This page collects calculated elastic constant C13 and estimated Vickers hardness for 15 crystals of space group I-4m2. The calculations used SevenNet-l3i5 in SevenNet.

```
crystal,C13 (GPa),estimated Vickers hardness (GPa)
AlGa2N3,142.6,14.6
Si2Ge3C,83.9,5.0
Si9C,81.8,7.2
Al3P2N,76.2,6.6
AlGa2P3,60.8,6.0
Al3As2P,59.8,5.2
Si9Sn,56.0,6.1
Al3Ga2In2P7,52.5,5.7
Si3Ge5Sn2,50.5,4.0
AlGa2As3,48.0,4.5
AlGa4SbAs4,43.9,4.1
Ga4InAs5,43.1,4.2
In3As2P,37.7,3.8
In3SbP2,34.9,3.6
AlGa2Sb3,23.2,2.6
```

A higher elastic constant C13 mostly goes with a higher estimated Vickers hardness here. Si2Ge3C breaks the pattern when set beside Si9Sn. Its elastic constant C13 is higher (83.9 GPa against 56.0 GPa). Its estimated Vickers hardness, however, is lower (5.0 GPa against 6.1 GPa). Of all entries, AlGa2N3 has the highest elastic constant C13, 142.6 GPa. AlGa2Sb3 has the lowest one, 23.2 GPa.